### Effective hole mass and effective electron mass of crystals of space group P6_3/mmc

Below are the effective hole mass and effective electron mass of 6 crystals of space group P6_3/mmc. The values are results of GLLB-SC calculations carried out with GPAW 26.7.0. The geometries were taken from earlier relaxations with r2SCAN.

```
crystal  hole mass (mₑ)  electron mass (mₑ)
ZnMoN2             0.76                0.53
Na3Sb              0.45                0.15
MgHCl              1.11                0.49
Li3Sb              0.49                0.31
NaS                1.27                0.59
PbTe               0.25                0.19
```

There is a tendency for the effective electron mass to be larger in crystals whose effective hole mass is larger. Na3Sb has a larger effective hole mass than PbTe (0.45 mₑ against 0.25 mₑ), but its effective electron mass is smaller (0.15 mₑ against 0.19 mₑ). Of all crystals in the table, NaS has the largest effective hole mass, at 1.27 mₑ. PbTe has the smallest, at 0.25 mₑ.